## Computed Young's modulus and Poisson's ratio for crystals that contain tellurium

Listed below are the Young's modulus and Poisson's ratio of 14 crystals that contain tellurium. All values are calculated, with PET-OMat-S+D3(BJ) as the method and UPET 0.3.1 as the program.

```json
[
  {"crystal": "Cd3HgTeSe2S (Cm)", "Young's modulus (GPa)": 36.1, "Poisson's ratio": 0.369},
  {"crystal": "Cd3TeSeS (P3m1)", "Young's modulus (GPa)": 37.2, "Poisson's ratio": 0.370},
  {"crystal": "Mg3Zn3TeSe5 (P31m)", "Young's modulus (GPa)": 49.5, "Poisson's ratio": 0.343},
  {"crystal": "Al5Sb3Te3 (Pmm2)", "Young's modulus (GPa)": 55.1, "Poisson's ratio": 0.265},
  {"crystal": "Cd2TeSe (R3m)", "Young's modulus (GPa)": 32.3, "Poisson's ratio": 0.375},
  {"crystal": "YAgTeS (Pmm2)", "Young's modulus (GPa)": 66.9, "Poisson's ratio": 0.267},
  {"crystal": "W2TeSe3 (P2_1/m)", "Young's modulus (GPa)": 82.0, "Poisson's ratio": 0.236},
  {"crystal": "Cd5HgTe3Se3 (Cm)", "Young's modulus (GPa)": 31.7, "Poisson's ratio": 0.375},
  {"crystal": "MgZn2Cd3Hg2Te8 (C2)", "Young's modulus (GPa)": 38.5, "Poisson's ratio": 0.343},
  {"crystal": "HgCdTe2 (P3m1)", "Young's modulus (GPa)": 34.1, "Poisson's ratio": 0.359},
  {"crystal": "CaYScTe2Se2 (P2/m)", "Young's modulus (GPa)": 67.8, "Poisson's ratio": 0.232},
  {"crystal": "W2Te3Se (P-6m2)", "Young's modulus (GPa)": 83.3, "Poisson's ratio": 0.222},
  {"crystal": "Cd5TeSe4 (I-4m2)", "Young's modulus (GPa)": 37.6, "Poisson's ratio": 0.369},
  {"crystal": "AlAgHg2Te4 (I-42m)", "Young's modulus (GPa)": 37.6, "Poisson's ratio": 0.355}
]
```

The 7 crystals that contain cadmium have a mean Poisson's ratio of 0.366, compared with 0.274 for the others. Where the Young's modulus is higher, the Poisson's ratio is usually lower. This does not hold for Cd3TeSeS and HgCdTe2. The Young's modulus is 37.2 GPa for Cd3TeSeS and 34.1 GPa for HgCdTe2, while the Poisson's ratio is 0.370 and 0.359, so the Poisson's ratio of Cd3TeSeS is higher.